# Computed density, transverse speed of sound and bulk modulus across crystals of four elements

Collected here are the density, transverse speed of sound and bulk modulus of 10 crystals of four elements, as obtained from SevenNet-l3i5 calculations in SevenNet.

<table>
<tr><th>crystal</th><th>density (g/cm³)</th><th>transverse speed of sound (km/s)</th><th>bulk modulus (GPa)</th></tr>
<tr><td>AlInFe6C2 (Fm-3m)</td><td>7.5</td><td>3.055</td><td>236.80</td></tr>
<tr><td>Ni7PdPtRu3 (Pmmm)</td><td>11.2</td><td>2.594</td><td>232.30</td></tr>
<tr><td>Hf2SiSnO8 (Pmmm)</td><td>7.5</td><td>3.593</td><td>224.20</td></tr>
<tr><td>Y2TiAlO6 (P4/mmm)</td><td>5.3</td><td>3.803</td><td>203.80</td></tr>
<tr><td>CoNiSiGe (Pmm2)</td><td>7.4</td><td>2.492</td><td>166.23</td></tr>
<tr><td>LuScTa2O8 (P2)</td><td>8.0</td><td>2.827</td><td>159.90</td></tr>
<tr><td>Ba2SrZr3O9 (Amm2)</td><td>5.7</td><td>3.290</td><td>145.29</td></tr>
<tr><td>Y3BiSe2O4 (Amm2)</td><td>6.3</td><td>1.709</td><td>78.70</td></tr>
<tr><td>AlGaIn2Se6 (R3)</td><td>5.5</td><td>1.498</td><td>60.00</td></tr>
<tr><td>Rb2Cd8As3P3 (P2/m)</td><td>5.2</td><td>1.636</td><td>29.62</td></tr>
</table>

In most cases, a crystal with a higher density also has a higher bulk modulus. Against this trend, Y3BiSe2O4 has a higher density than Y2TiAlO6 (6.3 g/cm³ and 5.3 g/cm³), but a bulk modulus that is lower, 78.70 GPa as opposed to 203.80 GPa. At one end of the range lies Ni7PdPtRu3, with a density of 11.2 g/cm³. At the other lies Rb2Cd8As3P3, with 5.2 g/cm³. For Y2TiAlO6, the density is 5.3 g/cm³ and the bulk modulus is 203.80 GPa. For Rb2Cd8As3P3, the density is nearly the same at 5.2 g/cm³, while the bulk modulus is clearly different at 29.62 GPa.